Calculated mean nearest-neighbour distance and surface energy of films that contain nitrogen

This table summarizes calculated values of mean nearest-neighbour distance and surface energy for 10 films that contain nitrogen. Each value comes from SevenNet-0, as implemented in SevenNet.

| crystal | crystal structure | film | mean nearest-neighbour distance (Å) | surface energy (J/m²) |
|---|---|---|---|---|
| ScInN2(110) | P4/mmm | 11.4 Å | 2.24 | 0.75 |
| ZrHfN2(110) | P4/mmm | 6.9 Å | 2.23 | 1.32 |
| TaN(10-10) | NiAs type | 10.0 Å | 2.18 | 1.45 |
| CdSiN2(010) | Pna2_1 | 6.7 Å | 1.83 | 1.49 |
| TaVN2(11-20) | P-6m2 | 8.6 Å | 2.01 | 1.68 |
| Sc2GaN3(10-10) | P-3m1 | 5.4 Å | 1.96 | 1.73 |
| ZrTi2N3(10-10) | P-3m1 | 5.4 Å | 1.99 | 2.23 |
| Hf4CN3(010) | C2/m | 6.4 Å | 2.13 | 2.27 |
| Si2GeN4(010) | P2_1/m | 7.4 Å | 1.71 | 2.32 |
| BN(11-20) | wurtzite | 7.6 Å | 1.50 | 2.35 |

At one end of the range stands ScInN2(110), with a mean nearest-neighbour distance of 2.24 Å, and at the other BN(11-20), with 1.50 Å. Crystals with a higher surface energy tend to have a smaller mean nearest-neighbour distance. Not every pair follows this pattern. Although Hf4CN3(010) has a higher surface energy than CdSiN2(010), 2.27 J/m² versus 1.49 J/m², its mean nearest-neighbour distance of 2.13 Å is larger than that of CdSiN2(010), which is 1.83 Å.